For 14 crystals that contain fluorine, the table gives the transverse speed of sound and Young's modulus as calculated with SevenNet-l3i5 in SevenNet.

```
crystal              transverse speed of sound (km/s)  Young's modulus (GPa)
YAl3F12 (Im-3m)                                  4.01                 121.43
Al2Cl5F (I4/mmm)                                 3.84                  82.78
NbSF2 (P4/mmm)                                   3.43                 103.13
MgZnF4 (I4_1md)                                  3.25                 107.51
RbKCa2F6 (Fm-3m)                                 3.02                  66.60
BaAlGaO3F2 (P-62c)                               2.89                 105.40
Ba3Mg2ZnB3O9F3 (R3)                              2.66                  80.47
Ge2OF5 (C2/m)                                    2.65                  81.88
CaCdF4 (C2/m)                                    2.62                  83.60
HfZnF6 (Fm-3m)                                   2.59                  80.45
La2HSeSF (P3m1)                                  2.56                  96.32
Sr2Cu2SeSF2 (P4mm)                               2.25                  69.26
AgGeF6 (P-1)                                     1.68                  30.59
Cs2HgPbF6 (P4/mmm)                               1.68                  44.58
```

A higher transverse speed of sound generally goes with a higher Young's modulus. Compare RbKCa2F6 with La2HSeSF: the transverse speed of sound is 3.02 km/s and 2.56 km/s, so RbKCa2F6 has the higher transverse speed of sound. The Young's modulus of RbKCa2F6 (66.60 GPa) is nevertheless lower than that of La2HSeSF (96.32 GPa).